Here we give calculated lattice parameter b, lattice parameter c and mean nearest-neighbour distance for 11 crystals of space group Cmm2 that contain nitrogen. All values come from PBEsol runs in SIESTA 5.4.2.

| crystal | b (Å) | c (Å) | mean nearest-neighbour distance (Å) |
|---|---|---|---|
| AlGa3Sb2N2 | 8.117 | 5.769 | 2.145 |
| Mg3CdI2N2 | 7.639 | 6.277 | 2.281 |
| AlGa3P2N2 | 7.078 | 4.968 | 2.082 |
| Al2In2Sb3N | 8.614 | 5.720 | 2.323 |
| Ca2MgCdI2N2 | 7.957 | 6.755 | 2.356 |
| AlIn3P2N2 | 7.638 | 5.304 | 2.165 |
| MnCrN2F2 | 7.021 | 5.808 | 1.864 |
| CaMg2CdI2N2 | 7.896 | 6.660 | 2.314 |
| Ca3CdI2N2 | 7.946 | 7.116 | 2.428 |
| AlGa3As2N2 | 7.229 | 5.112 | 2.115 |
| AlIn3Sb2N2 | 8.584 | 6.126 | 2.235 |

Of all entries, Al2In2Sb3N has the largest lattice parameter b, at 8.614 Å, and MnCrN2F2 the smallest, at 7.021 Å. Looking across the table, lattice parameter b and mean nearest-neighbour distance mostly move together, a larger lattice parameter b usually meaning a larger mean nearest-neighbour distance. Despite a lattice parameter b of 8.117 Å, larger than the 7.639 Å of Mg3CdI2N2, AlGa3Sb2N2 has a mean nearest-neighbour distance of 2.145 Å, which is smaller than the 2.281 Å of Mg3CdI2N2. The series AlGa3P2N2 7.078 Å, AlGa3As2N2 7.229 Å, AlGa3Sb2N2 8.117 Å shows the lattice parameter b going up at each step down the group.